A look at density, formation energy, c-axis product of resistivity and mean free path and volume per atom in crystals of four elements

For 8 crystals of four elements, we calculated the density, formation energy, c-axis product of resistivity and mean free path and volume per atom. The calculations used PBE and were carried out in VASP 6.6.1.

| crystal | density (g/cm³) | formation energy (eV/atom) | c-axis product of resistivity and mean free path (×10⁻¹⁶ Ω m²) | volume per atom (Å³) |
|---|---|---|---|---|
| YGa2Ni2C (I4/mmm) | 6.447 | -0.239 | 11.778 | 15.357 |
| FeCoSiGe (P4mm) | 7.752 | -0.215 | 14.395 | 11.540 |
| TaNbMoP3 (R3) | 8.271 | -0.873 | 13.669 | 15.484 |
| Al3NiIrRu (P4mm) | 9.114 | -0.786 | 26.062 | 13.147 |
| HfVMoC2 (R3m) | 9.547 | -0.493 | 18.735 | 12.155 |
| Hf2TiC2N (I4mm) | 10.589 | -1.243 | 14.053 | 11.576 |
| CrWMoC2 (R3m) | 10.753 | 0.027 | 16.625 | 10.989 |
| TiTaCuRu (P4mm) | 10.844 | -0.246 | 33.284 | 15.062 |

There is a clear tendency here. The c-axis product of resistivity and mean free path is usually larger when the density is higher. The tendency does not hold for Hf2TiC2N and Al3NiIrRu. Of the two, Hf2TiC2N has the higher density, at 10.589 g/cm³ compared with 9.114 g/cm³. But its c-axis product of resistivity and mean free path of 14.053 ×10⁻¹⁶ Ω m² is smaller than the 26.062 ×10⁻¹⁶ Ω m² of Al3NiIrRu. Among the crystals, 4 contain carbon. Their mean c-axis product of resistivity and mean free path is 15.298 ×10⁻¹⁶ Ω m², compared with 21.852 ×10⁻¹⁶ Ω m² for the others. Of all the crystals here, TiTaCuRu has the largest c-axis product of resistivity and mean free path, at 33.284 ×10⁻¹⁶ Ω m². YGa2Ni2C has the smallest, at 11.778 ×10⁻¹⁶ Ω m².